Table of ionisation energy, minimum direct gap and electron affinity for films with (11-20) faces

This entry recorded the ionisation energy, minimum direct gap and electron affinity of 10 films with (11-20) faces. All values were calculated at the HSE06@PBE level with GPAW. Before these calculations, all structures had been relaxed using PBE.

| crystal | crystal structure | film | ionisation energy (eV) | minimum direct gap (eV) | electron affinity (eV) |
|---|---|---|---|---|---|
| ZnBeO2(11-20) | P3m1 | 4.5 Å | 7.6 | 4.423 | 3.249 |
| LiGaS2(11-20) | R3m | 5.4 Å | 6.8 | 3.476 | 3.462 |
| Sr2IBrCl2(11-20) | R3m | 7.2 Å | 6.5 | 4.654 | 1.833 |
| LiO(11-20) | P6_3/mmc | 6.3 Å | 5.7 | 4.531 | 1.305 |
| AlInAsP(11-20) | R3m | 6.2 Å | 5.7 | 1.145 | 4.532 |
| HgCdTe2(11-20) | – | 7 Å, Te at the surface | 5.5 | 1.609 | 3.902 |
| CdPbTeS(11-20) | R3m | 6.4 Å | 5.5 | 2.670 | 3.006 |
| CdHgTeS(11-20) | – | 8 Å, Te at the surface | 5.3 | 1.379 | 3.928 |
| Al2TeC(11-20) | R3m | 7.3 Å | 5.1 | 1.658 | 3.569 |
| GaBAs2(11-20) | R3m | 14.9 Å | 4.9 | 1.118 | 4.107 |

The ionisation energy ranged from 4.9 eV for GaBAs2(11-20) to 7.6 eV for ZnBeO2(11-20). The crystals with the higher ionisation energy generally also had the larger minimum direct gap. Compared with Al2TeC(11-20), AlInAsP(11-20) had a higher ionisation energy, 5.7 eV against 5.1 eV, but a smaller minimum direct gap, 1.145 eV against 1.658 eV, contrary to the tendency. For the 4 crystals that contain tellurium, the mean ionisation energy came to 5.3 eV. The remaining crystals averaged 6.2 eV.